Using PBEsol as implemented in Elk, we computed the Fermi velocity and density of states near the Fermi level of 9 crystals of the CsCl type. The table below summarizes these values. Unlike the other columns, the mean atomic mass comes from the formula rather than from the calculations.

| crystal | mean Fermi velocity (×10⁵ m/s) | DOS within 0.2 eV of the Fermi level (states/eV per atom) | mean atomic mass (u) |
|---|---|---|---|
| NbRu | 3.460 | 1.527 | 96.99 |
| BaCd | 6.271 | 0.726 | 124.87 |
| BaZn | 6.300 | 0.750 | 101.36 |
| BaHg | 6.745 | 0.697 | 168.96 |
| GaNi | 6.907 | 0.431 | 64.21 |
| CaTl | 9.082 | 0.493 | 122.23 |
| LiMg | 9.183 | 0.416 | 15.62 |
| InPd | 10.043 | 0.347 | 110.62 |
| CdAg | 15.608 | 0.247 | 110.14 |

As a rule, though not without exceptions, a higher Fermi velocity goes along with a lower density of states near the Fermi level in this set. An exception is BaZn: its Fermi velocity is higher than that of BaCd (6.300 ×10⁵ m/s against 6.271 ×10⁵ m/s), yet its density of states near the Fermi level is higher (0.750 states/eV per atom against 0.726 states/eV per atom). The series BaZn 0.750 states/eV per atom, BaCd 0.726 states/eV per atom, BaHg 0.697 states/eV per atom differs only in one element, which descends its group, and the density of states near the Fermi level falls with each step.